Using MACE, the mean nearest-neighbour distances of the 15 crystals that contain sulfur collected in this table were computed with MACE-MPA-0+D3(BJ). No calculation is involved in the mean atomic mass, which follows from the composition given by the formula.

```
crystal             mean atomic mass (u)  mean nearest-neighbour distance (Å)
K2MnS2 (Ibam)                      39.45                                2.710
ZrHfSe2S2 (Cm)                     81.96                                2.578
ZrTi3S6O2 (Amm2)                   38.27                                2.166
MgS2 (R-3m)                        29.48                                2.238
In8Te2Se3S3 (P3m1)                 94.18                                2.661
TiPtS4 (P2/m)                      61.86                                2.406
Zn2TeS (P-4m2)                     72.60                                2.440
BiSbS3 (C2/m)                      85.38                                2.573
W4Se3S5 (Pm)                       94.38                                2.441
ZrTiS4 (P4/nbm)                    44.56                                2.391
La4SeSO12 (C2)                     47.70                                1.936
AlCuS2 (I-42d)                     38.66                                2.267
Mo2SeS3 (P2/m)                     61.18                                2.427
Ga3InS4 (P3m1)                     56.53                                2.395
Zn2SeS (I-42m)                     60.45                                2.368
```

There is a general tendency for the mean nearest-neighbour distance to be larger where the mean atomic mass is higher. An exception is TiPtS4: its mean atomic mass (61.86 u) is higher than that of K2MnS2 (39.45 u), yet its mean nearest-neighbour distance, 2.406 Å, is smaller than that of K2MnS2 (2.710 Å). Likewise, La4SeSO12 shows the higher mean atomic mass when compared with AlCuS2 (47.70 u and 38.66 u, respectively), but its mean nearest-neighbour distance is smaller (1.936 Å against 2.267 Å). At the upper end of the range of mean nearest-neighbour distance lies K2MnS2 with 2.710 Å, and at the lower end La4SeSO12 with 1.936 Å.